Calculated net spin moment per atom and maximum atomic orbital moment of crystals that contain titanium

The table below lists the net spin moment per atom and maximum atomic orbital moment of 11 crystals that contain titanium, calculated with r2SCAN+SOC in VASP. Before these calculations, the structures were relaxed with a different method, r2SCAN. Unlike the other columns, the mean atomic mass is taken from the formula rather than from any calculation.

```
crystal    structure  mean atomic mass (u)  net moment per atom (μB)  max. orbital moment of an atom (μB)
TiHg          P4/nmm                 124.2                      0.25                                 0.01
MgTiPt2       P4/mmm                 115.6                      0.15                                 0.01
TiAlAg2       P4/mmm                  72.6                      0.30                                 0.01
TiAlCu2       P4/mmm                  50.5                      0.23                                 0.01
Sr2TiRuO6      Fm-3m                  42.0                      0.20                                 0.03
LaTiAl2O6     P4/mmm                  33.7                      0.10                                 0.02
TiGaO3           R3c                  33.1                      0.20                                 0.03
Ti3VN4         Pm-3m                  31.3                      0.21                                 0.03
TiN          WC type                  30.9                      0.36                                 0.01
TiNbV2O8        P2/m                  30.9                      0.25                                 0.03
TiSnH6         Fm-3m                  21.6                      0.25                                 0.07
```

In this set of crystals, the net spin moment per atom and the mean atomic mass do not appear to be related in any clear way.